## Mean nearest-neighbour distance and surface energy of films with (001) faces that contain oxygen

For 14 films with (001) faces that contain oxygen, the table gives the mean nearest-neighbour distance and surface energy as calculated with SevenNet-0+D3(BJ) in SevenNet.

```json
[
  {"crystal": "AgReO4(001)", "crystal structure": "I4_1/a", "film": "5.8 Å", "mean nearest-neighbour distance (Å)": 1.870, "surface energy (J/m²)": 0.36},
  {"crystal": "SiGeO4(001)", "crystal structure": "P2_1/c", "film": "4.7 Å", "mean nearest-neighbour distance (Å)": 1.658, "surface energy (J/m²)": 1.08},
  {"crystal": "MgO(001)", "crystal structure": "rock salt", "film": "6.2 Å", "mean nearest-neighbour distance (Å)": 2.097, "surface energy (J/m²)": 1.33},
  {"crystal": "ScNbO4(001)", "crystal structure": "P2/c", "film": "7.6 Å", "mean nearest-neighbour distance (Å)": 1.939, "surface energy (J/m²)": 1.48},
  {"crystal": "NaCO2(001)", "crystal structure": "P2_1/c", "film": "15.6 Å", "mean nearest-neighbour distance (Å)": 1.528, "surface energy (J/m²)": 1.51},
  {"crystal": "GeSnO4(001)", "crystal structure": "P2_1/c", "film": "10.3 Å", "mean nearest-neighbour distance (Å)": 1.897, "surface energy (J/m²)": 1.53},
  {"crystal": "ScTaO4(001)", "crystal structure": "P2/c", "film": "10.3 Å", "mean nearest-neighbour distance (Å)": 1.939, "surface energy (J/m²)": 1.55},
  {"crystal": "ZrSO(001)", "crystal structure": "P2_13", "film": "8.5 Å", "mean nearest-neighbour distance (Å)": 2.176, "surface energy (J/m²)": 1.63},
  {"crystal": "TaNO(001)", "crystal structure": "P2_1/c", "film": "7.7 Å", "mean nearest-neighbour distance (Å)": 1.948, "surface energy (J/m²)": 1.90},
  {"crystal": "Mg3Zn2O5(001)", "crystal structure": "Immm", "film": "15.1 Å", "mean nearest-neighbour distance (Å)": 2.085, "surface energy (J/m²)": 2.04},
  {"crystal": "SnO2(001)", "crystal structure": "rutile", "film": "4.8 Å", "mean nearest-neighbour distance (Å)": 1.988, "surface energy (J/m²)": 2.10},
  {"crystal": "BeO(001)", "crystal structure": "P4_2/mnm", "film": "12.1 Å", "mean nearest-neighbour distance (Å)": 1.591, "surface energy (J/m²)": 2.14},
  {"crystal": "GeO2(001)", "crystal structure": "rutile", "film": "4.3 Å", "mean nearest-neighbour distance (Å)": 1.791, "surface energy (J/m²)": 2.24},
  {"crystal": "Mg2ZnO3(001)", "crystal structure": "Immm", "film": "4.5 Å", "mean nearest-neighbour distance (Å)": 2.081, "surface energy (J/m²)": 2.64}
]
```

In this table, mean nearest-neighbour distance and surface energy show no clear relation. MgO(001) and Mg2ZnO3(001) have nearly the same mean nearest-neighbour distance (2.097 Å and 2.081 Å) but clearly different surface energy: 1.33 J/m² against 2.64 J/m². ZrSO(001) tops the table in mean nearest-neighbour distance with 2.176 Å, while NaCO2(001) is at the bottom with 1.528 Å.